The table lists lattice parameter a, entropy at 298 K, heat capacity at 300 K and band gap for 7 crystals with the rock-salt structure that contain chlorine. All values were calculated with PBEsol in VASP 6.6.1.

| crystal | a (Å) | entropy at 298 K (J/(K·mol of atoms)) | isobaric heat capacity at 300 K (J/(K·mol of atoms)) | band gap (eV) |
|---|---|---|---|---|
| TlCl | 6.3300 | 56 | 26 | 2.1 |
| CsCl | 6.9003 | 52 | 26 | 4.9 |
| LiCl | 5.0607 | 29 | 24 | 6.4 |
| AgCl | 5.4447 | 48 | 26 | 0.7 |
| NaCl | 5.5945 | 36 | 25 | 5.0 |
| RbCl | 6.5439 | 48 | 26 | 4.9 |
| KCl | 6.2474 | 41 | 26 | 5.1 |

The largest band gap in the table belongs to LiCl, at 6.4 eV, and the smallest to AgCl, at 0.7 eV. Crystals with a larger band gap mostly have a lower entropy at 298 K. CsCl and AgCl go against this: CsCl has the larger band gap of the two (4.9 eV against 0.7 eV), yet its entropy at 298 K is higher, 52 J/(K·mol of atoms) against 48 J/(K·mol of atoms).